For 10 single layers, we calculated the band gap, ionisation energy and electron affinity with LAK, using VASP. The results are collected in the table that follows.

<table>
<tr><th>crystal</th><th>band gap (eV)</th><th>ionisation energy (eV)</th><th>electron affinity (eV)</th></tr>
<tr><td>Hf2TiSe3S3</td><td>0.9</td><td>6.16</td><td>5.2</td></tr>
<tr><td>LiBr</td><td>6.2</td><td>7.81</td><td>1.6</td></tr>
<tr><td>BN</td><td>5.1</td><td>6.05</td><td>1.0</td></tr>
<tr><td>LiBrO4</td><td>4.3</td><td>8.79</td><td>4.5</td></tr>
<tr><td>InSe</td><td>1.8</td><td>6.19</td><td>4.4</td></tr>
<tr><td>InS</td><td>2.2</td><td>6.61</td><td>4.5</td></tr>
<tr><td>InTe</td><td>1.6</td><td>5.57</td><td>3.9</td></tr>
<tr><td>PbO</td><td>2.9</td><td>4.70</td><td>1.8</td></tr>
<tr><td>AlS</td><td>2.3</td><td>5.64</td><td>3.3</td></tr>
<tr><td>Zr2TiSe3S3</td><td>0.9</td><td>6.22</td><td>5.3</td></tr>
</table>

Of the crystals in the table, 3 contain selenium. Their mean band gap is 1.2 eV, against 3.5 eV for the others. Crystals with a larger band gap tend to have a smaller electron affinity. Compare LiBrO4 and InTe: the band gap is larger for LiBrO4 (4.3 eV, against 1.6 eV), while the electron affinity is larger (4.5 eV, against 3.9 eV).